# Density, band gap and mean nearest-neighbour distance computed for crystals that contain potassium

Calculations with PBEsol in VASP 6.6.1 give the density, band gap and mean nearest-neighbour distance of the 10 crystals that contain potassium shown in the table. Note on the columns: the mean atomic mass is obtained from the formula, not from the calculations.

| crystal | structure | density (g/cm³) | band gap (eV) | mean nearest-neighbour distance (Å) | mean atomic mass (u) |
|---|---|---|---|---|---|
| KYSn2O6 | I-42m | 5.99 | 1.7 | 2.15 | 46 |
| Rb2KNb3O9 | P3m1 | 5.30 | 2.3 | 2.07 | 42 |
| KCuTe | P4/nmm | 4.85 | 0.7 | 2.92 | 77 |
| KLiTa2S6 | Cmmm | 4.84 | 0.0 | 2.51 | 60 |
| KInSn | half-Heusler | 4.65 | 0.0 | 3.16 | 91 |
| KZnF3 | cubic perovskite | 4.01 | 3.6 | 2.20 | 32 |
| K2GaAgCl6 | Fm-3m | 3.13 | 0.7 | 2.63 | 47 |
| KAlTeS | Pmm2 | 2.96 | 0.0 | 2.57 | 56 |
| K2CaF4 | I4/mmm | 2.51 | 6.0 | 2.29 | 28 |
| CsKNa2 | P4/mmm | 1.54 | 0.0 | 4.15 | 54 |

- The largest mean nearest-neighbour distance in the table belongs to CsKNa2, with 4.15 Å. The smallest belongs to Rb2KNb3O9, with 2.07 Å.
- In general, the larger the mean nearest-neighbour distance, the smaller the band gap, although the trend is not strict.
- An exception: KCuTe has a larger mean nearest-neighbour distance than KLiTa2S6 (2.92 Å and 2.51 Å), but the band gap of KCuTe, 0.7 eV, is larger than that of KLiTa2S6, 0.0 eV.
- Likewise, K2CaF4 has a larger mean nearest-neighbour distance than KYSn2O6, 2.29 Å against 2.15 Å, while the band gap of K2CaF4 is larger than that of KYSn2O6, 6.0 eV against 1.7 eV.